# Band gap and volume per atom of crystals of the NiAs type

For 9 crystals of the NiAs type, the band gap and volume per atom were calculated with r2SCAN, using VASP 6.6.1. The results are given in the following table. The mean atomic mass requires no calculation of the kind described here. It is fixed by the formula.

| crystal | band gap (eV) | volume per atom (Å³) | mean atomic mass (u) |
|---|---|---|---|
| KI | 4.4 | 44.65 | 83 |
| InP | 0.0 | 21.07 | 73 |
| ZnSe | 0.0 | 18.99 | 72 |
| KBr | 5.0 | 36.19 | 60 |
| KF | 6.9 | 18.79 | 29 |
| BBi | 0.0 | 18.70 | 110 |
| BeS | 1.8 | 12.39 | 21 |
| KCl | 5.8 | 31.14 | 37 |
| SnTe | 0.0 | 32.90 | 123 |

The band gap drops at each step of the series KF 6.9 eV, KCl 5.8 eV, KBr 5.0 eV, KI 4.4 eV, in which one element descends its group. The data indicate that a smaller band gap is usually found alongside a higher mean atomic mass. Compared with ZnSe, KI has a higher mean atomic mass, 83 u against 72 u. Its band gap, however, is larger: 4.4 eV against 0.0 eV. A mean band gap of 5.5 eV is found for the 4 crystals that contain potassium, and one of 0.4 eV for the others.